Calculations with PET-OMat-S+D3(BJ) in UPET yielded the outward shift of the neighbours and maximum shift of a host atom of 9 oxygen vacancies, which are listed below.

```
crystal	crystal structure	defect	mean outward shift of neighbours (Å)	max. shift of a host atom (Å)
Li2AlFeO4	Pmn2_1	O vacancy (site 1 of 3), cell of 31 atoms	0.488	1.1
HfVO4	P2_1	O vacancy (site 4 of 4), cell of 23 atoms	0.153	0.3
SrO	rock salt	O vacancy, cell of 31 atoms	0.063	0.1
Li2O	antifluorite	O vacancy, cell of 23 atoms	0.042	0.0
La2O3	P-3m1	O vacancy (6-fold site), cell of 29 atoms	0.040	0.0
Mg2GeSnO6	R3	O vacancy (site 2 of 2), cell of 39 atoms	0.026	0.2
HfO2	P2_1/c	O vacancy (3-fold site), cell of 23 atoms	-0.035	0.2
Sc2Si2O7	C2/m	O vacancy (site 3 of 3), cell of 32 atoms	-0.231	0.2
Mg4SiGeO8	P3m1	O vacancy (site 4 of 4), cell of 27 atoms	-0.267	0.3
```

The outward shift of the neighbours ranges from −0.267 Å for the O vacancy in Mg4SiGeO8 to 0.488 Å for the O vacancy in Li2AlFeO4. The outward shift of the neighbours and the maximum shift of a host atom appear to be unrelated in this table.